# Crystals that contain lead: calculated volume per atom and formation energy

This entry collects volume per atom and formation energy for 15 crystals that contain lead. The values come from SevenNet-0 calculations carried out in SevenNet. Mean atomic masses are taken from the chemical formula rather than from the calculations.

| crystal | volume per atom (Å³) | mean atomic mass (u) | formation energy (eV/atom) |
|---|---|---|---|
| Pb2TeSe (P3m1) | 41.2 | 155.2 | -0.4305 |
| Pb3Te2Se (I4/mmm) | 33.7 | 159.3 | -0.4759 |
| AuSi2Pb2 (Aea2) | 23.4 | 133.5 | 0.1066 |
| PbO2 (Pbcn) | 14.5 | 79.7 | -0.8642 |
| SrZr2PbO6 (R3m) | 15.1 | 57.3 | -2.8460 |
| HfTiPb2O6 (Amm2) | 13.9 | 73.7 | -2.4690 |
| Cd2PbTe2Se (Cm) | 37.2 | 127.7 | -0.4650 |
| TiSnPb2O6 (I4mm) | 13.4 | 67.7 | -1.8748 |
| Cd3PbSe4 (R3m) | 32.1 | 107.5 | -0.5800 |
| PbZrO3 (cubic perovskite) | 14.9 | 69.3 | -2.4107 |
| BaNb2Al2Pb3O12 (I4mm) | 12.8 | 59.5 | -2.3073 |
| Co4GePb (P-6m2) | 13.4 | 85.9 | 0.2489 |
| PbTiO3 (Amm2) | 13.0 | 60.6 | -2.3453 |
| SrNb2PbO6 (P4/mmm) | 13.7 | 57.7 | -2.3886 |
| ZrNbPb2O6 (P4/mmm) | 14.4 | 69.5 | -2.1819 |

On the whole, the formation energy tends to be higher where the mean atomic mass is higher. Pb3Te2Se and Co4GePb run against this trend. The mean atomic mass of Pb3Te2Se is higher (159.3 u versus 85.9 u), while its formation energy is lower (-0.4759 eV/atom versus 0.2489 eV/atom). Comparing HfTiPb2O6 with BaNb2Al2Pb3O12 gives a further exception. Although the mean atomic mass is higher for HfTiPb2O6 (73.7 u) than for BaNb2Al2Pb3O12 (59.5 u), the formation energy of HfTiPb2O6 (-2.4690 eV/atom) is lower than that of BaNb2Al2Pb3O12 (-2.3073 eV/atom). The formation energy ranges from -2.8460 eV/atom for SrZr2PbO6 to 0.2489 eV/atom for Co4GePb.